The density of states near the Fermi level, work function and mean nearest-neighbour distance of 9 films with (110) faces were computed with GPAW, using PBEsol, and are shown in the following table.

\begin{tabular}{lrrrrr}
\hline
crystal & crystal structure & film & DOS within 0.2 eV of the Fermi level (states/eV per atom) & work function (eV) & mean nearest-neighbour distance (Å) \\
\hline
TaNbC2(110) & – & 11 Å, Nb at the surface & 0.352 & 3.703 & 2.167 \\
CoNiW2(110) & Pmmm & 8.6 Å & 0.985 & 5.210 & 2.531 \\
LiGa2Ir(110) & – & 8 Å, Li at the surface & 0.400 & 4.107 & 2.564 \\
WSiGe(110) & I4mm & 18.4 Å & 0.481 & 4.419 & 2.578 \\
Ir(110) & fcc & 8.1 Å & 1.159 & 5.080 & 2.600 \\
TiTaSi4(110) & C2/m & 6.8 Å & 0.654 & 3.718 & 2.475 \\
Fe3Sn(110) & Fm-3m & 8.4 Å & 0.919 & 4.614 & 2.491 \\
MnAlFe2(110) & Heusler & 7.9 Å & 1.290 & 4.848 & 2.394 \\
HfCo2Si(110) & P4/mmm & 3.9 Å & 1.275 & 4.305 & 2.447 \\
\hline
\end{tabular}

No crystal in the table exceeds the density of states near the Fermi level of MnAlFe2(110), which is 1.290 states/eV per atom, and none falls below that of TaNbC2(110), which is 0.352 states/eV per atom. On the whole, a larger work function goes together with a higher density of states near the Fermi level in this table. One exception is CoNiW2(110). Its work function is larger than that of MnAlFe2(110) (5.210 eV against 4.848 eV), and still its density of states near the Fermi level, at 0.985 states/eV per atom, is lower than that of MnAlFe2(110), at 1.290 states/eV per atom.